Here are Young's modulus, elastic constant C13, longitudinal speed of sound and density for 14 crystals that contain carbon. Every value was calculated with PET-OMat-S, using UPET 0.3.1.

<table>
<tr><th>crystal</th><th>Young's modulus (GPa)</th><th>C13 (GPa)</th><th>longitudinal speed of sound (km/s)</th><th>density (g/cm³)</th></tr>
<tr><td>Ta2Mo3CN4 (P3m1)</td><td>472</td><td>202</td><td>7.2</td><td>11.3</td></tr>
<tr><td>Zr2BC (R-3m)</td><td>250</td><td>124</td><td>7.1</td><td>6.2</td></tr>
<tr><td>HfTi2CN2 (P3m1)</td><td>403</td><td>151</td><td>7.6</td><td>8.2</td></tr>
<tr><td>Hf4CN2 (I4/mmm)</td><td>306</td><td>114</td><td>5.3</td><td>13.1</td></tr>
<tr><td>HfCrC2 (P4/mmm)</td><td>348</td><td>111</td><td>6.6</td><td>9.7</td></tr>
<tr><td>CaAl2C2 (P-3m1)</td><td>243</td><td>44</td><td>9.3</td><td>3.0</td></tr>
<tr><td>Hf4PtSnC4 (P3m1)</td><td>82</td><td>106</td><td>4.0</td><td>10.1</td></tr>
<tr><td>HfTi2C2N (I4mm)</td><td>424</td><td>114</td><td>7.7</td><td>7.9</td></tr>
<tr><td>CrW3CN3 (P3m1)</td><td>443</td><td>190</td><td>6.4</td><td>13.8</td></tr>
<tr><td>TaV2SiC2 (P3m1)</td><td>335</td><td>157</td><td>7.0</td><td>8.1</td></tr>
<tr><td>TaNb3Mo2C3 (P3m1)</td><td>269</td><td>150</td><td>6.3</td><td>9.3</td></tr>
<tr><td>Zr4HfC2N3 (R-3m)</td><td>365</td><td>140</td><td>7.2</td><td>8.1</td></tr>
<tr><td>NbSi2C3 (I-4m2)</td><td>171</td><td>140</td><td>8.0</td><td>4.3</td></tr>
<tr><td>Ti3Cr3Al2C4 (P3m1)</td><td>266</td><td>101</td><td>8.0</td><td>4.8</td></tr>
</table>

The highest density in the table belongs to CrW3CN3 at 13.8 g/cm³, and the lowest to CaAl2C2 at 3.0 g/cm³. There is a tendency for longitudinal speed of sound and density to move in opposite directions: where the longitudinal speed of sound is higher, the density is usually lower. Compare Ta2Mo3CN4 with TaNb3Mo2C3: Ta2Mo3CN4 has the higher longitudinal speed of sound, 7.2 km/s against 6.3 km/s, while its density of 11.3 g/cm³ is higher than the 9.3 g/cm³ of TaNb3Mo2C3. Similar longitudinal speed of sound doesn't guarantee similar density. For Ta2Mo3CN4 and Zr2BC, the longitudinal speed of sound is 7.2 km/s and 7.1 km/s, while the density is 11.3 g/cm³ and 6.2 g/cm³.